For 9 crystals that contain cadmium, the volume per atom, density, band gap and effective hole mass given here were computed with PBE, using CP2K.

| crystal | structure | volume per atom (Å³) | density (g/cm³) | band gap (eV) | hole mass (mₑ) |
|---|---|---|---|---|---|
| CdHgTeS | P2 | 28.56 | 6.9 | 0.4 | 0.54 |
| CdPbSe2 | P-4m2 | 35.37 | 5.6 | 0.7 | 0.67 |
| MnCd5Te4Se2 | Cm | 33.37 | 5.3 | 0.4 | 0.14 |
| ZnCdSe2 | P-4m2 | 26.83 | 5.2 | 0.7 | 0.16 |
| CdPbS2 | P3m1 | 31.09 | 5.1 | 1.2 | 0.78 |
| Zn2Cd2Se3S | Pm | 25.79 | 5.0 | 0.8 | 0.24 |
| ZnCd3S4 | P-4m2 | 24.68 | 4.5 | 1.1 | 0.30 |
| CdP2 | Pna2_1 | 24.23 | 4.0 | 1.4 | 0.55 |
| CdCl2 | rutile | 27.03 | 3.8 | 2.1 | 1.88 |

The largest effective hole mass in the set belongs to CdCl2 (1.88 mₑ), and the smallest belongs to MnCd5Te4Se2 (0.14 mₑ). Sorting the table by band gap shows the effective hole mass changing in the same direction in most cases, if not in all. Not every pair follows it, however. For ZnCd3S4 the band gap is 1.1 eV and for CdPbSe2 it is 0.7 eV, so ZnCd3S4 has the larger band gap, but its effective hole mass of 0.30 mₑ is smaller than the 0.67 mₑ found for CdPbSe2. A similar exception holds for ZnCdSe2 compared with CdHgTeS: with 0.7 eV against 0.4 eV, ZnCdSe2 has the larger band gap, but its effective hole mass is smaller, at 0.16 mₑ as opposed to 0.54 mₑ for CdHgTeS. Separating out the 3 crystals that contain zinc gives a mean effective hole mass of 0.23 mₑ for that group and 0.76 mₑ for the remainder.

The volumes calculated with PBE are usually slightly too large, so the resulting densities are slightly too low. Calculations of this kind do not show whether all of these crystals can actually be made, and some of them exist only on paper.